Computed minimum direct gap, electron affinity and ionisation energy of films with (11-20) faces

We ran PBEsol calculations in SIESTA on 9 films with (11-20) faces, and the table shows the resulting minimum direct gap, electron affinity and ionisation energy. The crystal structures used here had been relaxed beforehand with PBE.

```json
[
  {"crystal": "Cs2PtI3Cl3(11-20)", "crystal structure": "R3m", "film": "4.0 Å", "minimum direct gap (eV)": 1.5, "electron affinity (eV)": 4.1, "ionisation energy (eV)": 5.6},
  {"crystal": "Ga3AlN4(11-20)", "crystal structure": "P3m1", "film": "6.4 Å", "minimum direct gap (eV)": 2.0, "electron affinity (eV)": 3.9, "ionisation energy (eV)": 5.9},
  {"crystal": "GaAlAs2(11-20)", "crystal structure": "P3m1", "film": "10.1 Å", "minimum direct gap (eV)": 1.5, "electron affinity (eV)": 3.9, "ionisation energy (eV)": 5.2},
  {"crystal": "YAlO3(11-20)", "crystal structure": "R-3c", "film": "10.6 Å", "minimum direct gap (eV)": 4.0, "electron affinity (eV)": 2.5, "ionisation energy (eV)": 6.4},
  {"crystal": "ScGaN2(11-20)", "crystal structure": "P3m1", "film": "5.1 Å", "minimum direct gap (eV)": 1.6, "electron affinity (eV)": 2.7, "ionisation energy (eV)": 4.2},
  {"crystal": "MgZnO2(11-20)", "crystal structure": "R3m", "film": "4.9 Å", "minimum direct gap (eV)": 2.2, "electron affinity (eV)": 3.1, "ionisation energy (eV)": 5.2},
  {"crystal": "BeTe(11-20)", "crystal structure": "wurtzite", "film": "12.0 Å", "minimum direct gap (eV)": 2.5, "electron affinity (eV)": 3.0, "ionisation energy (eV)": 5.5},
  {"crystal": "GaInAsN(11-20)", "crystal structure": "P3m1", "film": "7.4 Å", "minimum direct gap (eV)": 0.6, "electron affinity (eV)": 4.3, "ionisation energy (eV)": 4.7},
  {"crystal": "Ge3C(11-20)", "crystal structure": "P6_3mc", "film": "3.7 Å", "minimum direct gap (eV)": 0.3, "electron affinity (eV)": 4.0, "ionisation energy (eV)": 4.1}
]
```

The minimum direct gap ranges from 0.3 eV for Ge3C(11-20) up to 4.0 eV for YAlO3(11-20). There is a general tendency for the electron affinity to be smaller in crystals whose minimum direct gap is larger, with some exceptions.

MgZnO2(11-20) and ScGaN2(11-20) break the pattern: MgZnO2(11-20) has the larger minimum direct gap of the two (2.2 eV versus 1.6 eV), and still its electron affinity (3.1 eV) is larger than that of ScGaN2(11-20) (2.7 eV). The 3 crystals that contain aluminium have a mean minimum direct gap of 2.5 eV, while the others average 1.4 eV.